Maximum gap near the Fermi level and outward shift of the neighbours: results for point defects in crystals that contain gallium

Here are the calculated maximum gap near the Fermi level and outward shift of the neighbours of 6 point defects in crystals that contain gallium. Method: LDA, run in CP2K.

| crystal | crystal structure | defect | max. gap near the Fermi level (eV) | mean outward shift of neighbours (Å) |
|---|---|---|---|---|
| AlGa2InO6 | Cm | O vacancy (next to 2 Al and 1 Ga), cell of 29 atoms | 1.219 | 0.07 |
| Ga3AlAs4 | P3m1 | Al-on-Ga antisite (site 1 of 3), cell of 32 atoms | 0.714 | 0.00 |
| Al2GaInSb4 | I-42m | Ga-on-Al antisite, cell of 32 atoms | 0.580 | -0.01 |
| Ga2SeS | P6_3mc | Se vacancy, −1.5% biaxial strain in the (0001) plane, cell of 31 atoms | 0.390 | -0.20 |
| GaAlSb2 | Pm | Ga vacancy (site 1 of 3), cell of 23 atoms | 0.290 | -0.24 |
| Ga3InSe3S | P3m1 | Se vacancy (site 1 of 3), cell of 31 atoms | 0.411 | -0.27 |

Where the maximum gap near the Fermi level is larger, the outward shift of the neighbours is usually larger too. The trend fails for the Se vacancy in Ga3InSe3S and the Se vacancy in Ga2SeS. The Se vacancy in Ga3InSe3S has the larger maximum gap near the Fermi level of the two, 0.411 eV against 0.390 eV. Still, its outward shift of the neighbours is smaller, at -0.27 Å against -0.20 Å. Across the table, the maximum gap near the Fermi level ranges from 0.290 eV for the Ga vacancy in GaAlSb2 to 1.219 eV for the O vacancy in AlGa2InO6.